### On the maximum atomic spin moment and gap between filled and empty levels of point defects in crystals that contain calcium

The following table gives calculated values of the maximum atomic spin moment and gap between filled and empty levels for 6 point defects in crystals that contain calcium. All calculations were carried out with PBEsol in GPAW. The calculations started from structures that had already been relaxed with PBE.

```
crystal     crystal structure                                           defect  max. spin moment of an atom (μB)  gap between filled and empty levels (eV)
Rb2CaSnCl6                 R3                       Ba-doped, cell of 30 atoms                             0.241                                      0.94
CaF2                 fluorite                      F vacancy, cell of 23 atoms                             0.027                                      0.62
Ca2WMoO8                   C2                                          12.5% N                             0.247                                      0.49
CaPtB2O6                  R-3                                         12.5% Si                             0.580                                      0.00
CaClF                    Pmmn  25% Se, +1.2% biaxial strain in the (100) plane                             0.343                                      0.00
Na2CaOF2               P4/mmm                     Ca vacancy, cell of 23 atoms                             0.317                                      0.00
```

In most cases, a crystal with a larger maximum atomic spin moment than another had a smaller gap between filled and empty levels. One exception was Ba-doped Rb2CaSnCl6: its maximum atomic spin moment was larger than that of the F vacancy in CaF2 (0.241 μB against 0.027 μB), yet its gap between filled and empty levels, 0.94 eV, was larger than the 0.62 eV of the F vacancy in CaF2.